**Calculated mean nearest-neighbour distance and density of crystals of space group Cm**

Calculated mean nearest-neighbour distance and density are tabulated for 15 crystals of space group Cm. Calculations were done with PBEsol in VASP 6.6.1. The mean atomic mass column is fixed by composition and is not a result of the calculations.

```
crystal       mean nearest-neighbour distance (Å)  density (g/cm³)  mean atomic mass (u)
In5Ag3Au2Sn2                                2.869              9.8                127.42
SiPb2C                                      2.221              8.9                113.62
Hf2Al3Cu                                    2.592              8.3                 83.58
ZrPtTe2S2                                   2.514              7.1                100.94
Ag2HgGeTe3Se                                2.585              6.6                118.84
AlGaIn2N4                                   1.968              6.1                 47.80
Ga5InSb4As2                                 2.555              5.5                 91.69
AlGa2N3                                     1.912              5.2                 34.74
MgZn4O5                                     1.969              5.1                 36.58
AlB6As3N4                                   1.741              4.7                 26.62
Na3AuH4O4                                   1.425              4.5                 27.83
Al2Ga2SiO8                                  1.797              4.4                 26.88
CrHO2                                       1.390              4.3                 21.25
CsLiMoO4                                    1.938              3.2                 42.83
Si14GeSn                                    2.363              2.9                 36.53
```

At 2.869 Å, the mean nearest-neighbour distance of In5Ag3Au2Sn2 is the largest in the table. The smallest is that of CrHO2, at 1.390 Å. A higher mean atomic mass mostly goes with a larger mean nearest-neighbour distance here. The trend is not followed by SiPb2C and Hf2Al3Cu. The mean atomic mass of SiPb2C is higher (113.62 u, against 83.58 u for Hf2Al3Cu), while the mean nearest-neighbour distance of SiPb2C, at 2.221 Å, is smaller than the 2.592 Å of Hf2Al3Cu.